**Formation energy and minimum optical phonon frequency in a set of crystals that contain strontium**

The following table contains calculated values: the formation energy and minimum optical phonon frequency of 7 crystals that contain strontium, obtained with SevenNet-l3i5 in SevenNet.

| crystal | formation energy (eV/atom) | min. optical phonon at Γ (cm⁻¹) |
|---|---|---|
| SrHf2SnO6 (Amm2) | -2.94 | -106.0 |
| Sr2HfTiO6 (I4/m) | -3.26 | -42.6 |
| BaSrTbTaO6 (F-43m) | -3.13 | -145.9 |
| Sr2YNbO6 (P4/mmm) | -2.88 | -289.4 |
| Sr2SbCl (P4/mmm) | -1.60 | 17.2 |
| SrCrPbBiSe6 (F-43m) | -0.42 | -96.2 |
| Ba2SrZr3O9 (P-3m1) | -3.22 | -99.5 |

Sorting the crystals by minimum optical phonon frequency gives no recognizable order in the formation energy. SrCrPbBiSe6 shows the highest formation energy in the table (-0.42 eV/atom), while the lowest belongs to Sr2HfTiO6 (-3.26 eV/atom). In the table of phonon frequencies, a negative value denotes an imaginary frequency. Its presence means that the structure is not stable in this form.